The table below lists the basal-plane Drude plasma energy and density of states near the Fermi level of 15 crystals that contain aluminium, calculated with PBEsol in VASP 6.6.1. The mean atomic mass follows from the formula alone and was not calculated.

| crystal | mean atomic mass (u) | basal-plane Drude plasma energy (eV) | DOS within 0.2 eV of the Fermi level (states/eV per atom) |
|---|---|---|---|
| CaAl2Ge2 (P-3m1) | 47.9 | 2.24 | 0.1 |
| TaAlN2 (P3m1) | 59.0 | 3.55 | 0.5 |
| TiAlCoRh (P4mm) | 59.2 | 3.69 | 0.6 |
| V2AlC (R-3m) | 35.2 | 3.79 | 0.8 |
| Al2Mo (P4/mmm) | 50.0 | 3.95 | 0.5 |
| AlCo (NiAs type) | 43.0 | 4.43 | 0.8 |
| AlCoCu (P3m1) | 49.8 | 4.66 | 0.9 |
| Al2Co2Ag (R-3m) | 55.9 | 4.72 | 0.9 |
| SrMg2AlIn (I4mm) | 55.6 | 4.80 | 0.6 |
| AlWAsC (P3m1) | 74.4 | 5.05 | 0.5 |
| AlCoCu2 (P3m1) | 53.3 | 5.07 | 0.7 |
| AlCoCu2 (R3m) | 53.3 | 5.10 | 0.7 |
| TaAl2Ru (I4/mmm) | 84.0 | 5.80 | 0.9 |
| TiAlC2 (R-3m) | 24.7 | 6.20 | 0.4 |
| Al2Cu2Ag (R3m) | 57.8 | 7.05 | 0.3 |

The basal-plane Drude plasma energy ranges from 2.24 eV for CaAl2Ge2 to 7.05 eV for Al2Cu2Ag. I see no clear relation between the basal-plane Drude plasma energy and the mean atomic mass in this table. For the 4 crystals that contain copper, the basal-plane Drude plasma energy averages 5.47 eV. The remaining crystals average 4.38 eV.